Crystals that contain caesium and their maximum zone-centre phonon frequency without LO shift, elastic constant C13 and elastic constant C44

Calculations with MACE-MPA-0 in MACE provide the maximum zone-centre phonon frequency without LO shift, elastic constant C13 and elastic constant C44 of 15 crystals that contain caesium, which are given in the table below.

| crystal | structure | max. phonon at Γ, no LO shift (cm⁻¹) | C13 (GPa) | C44 (GPa) |
|---|---|---|---|---|
| CsV2P2 | I4/mmm | 347.7 | 37.71 | 39.6 |
| CsPbI2Cl | P4/mmm | 96.0 | 7.19 | 3.8 |
| CsTlI2 | P4/mmm | 75.0 | 5.66 | 3.9 |
| CsAsO2 | P6_3/mmc | 344.6 | 36.06 | 30.4 |
| Cs3NbO8 | I-42m | 817.8 | 17.93 | 11.4 |
| Cs4TlCl5 | I4 | 120.1 | 5.73 | 3.8 |
| Cs2GaAgCl6 | P-3m1 | 262.9 | 3.70 | 1.6 |
| CsLiI2 | P-3m1 | 214.4 | 7.40 | 5.9 |
| CsRbI2 | R-3m | 71.2 | 7.82 | 6.7 |
| Cs2K3NaTeO2 | P-4m2 | 434.4 | 12.23 | 5.6 |
| CsBiO2 | R-3m | 337.1 | 31.61 | 23.3 |
| CsRbH2 | R-3m | 745.1 | 10.26 | 10.6 |
| CsLaHf2O6 | P4/mmm | 739.8 | 103.09 | 80.5 |
| CsLuTi2O6 | P4/mmm | 800.6 | 106.23 | 20.0 |
| Cs2SiPbO4 | P-3m1 | 442.0 | 38.15 | 20.1 |

Cs3NbO8 shows the highest maximum zone-centre phonon frequency without LO shift in the table (817.8 cm⁻¹), while the lowest belongs to CsRbI2 (71.2 cm⁻¹). As the elastic constant C13 increases, the maximum zone-centre phonon frequency without LO shift mostly increases too. CsRbI2 and Cs2GaAgCl6 form an exception: with elastic constant C13 values of 7.82 GPa and 3.70 GPa, the maximum zone-centre phonon frequency without LO shift of CsRbI2 (71.2 cm⁻¹) is lower than that of Cs2GaAgCl6 (262.9 cm⁻¹). Separating the 4 crystals that contain iodine from the others gives mean maximum zone-centre phonon frequencies without LO shift of 114.2 cm⁻¹ and 490.2 cm⁻¹, respectively.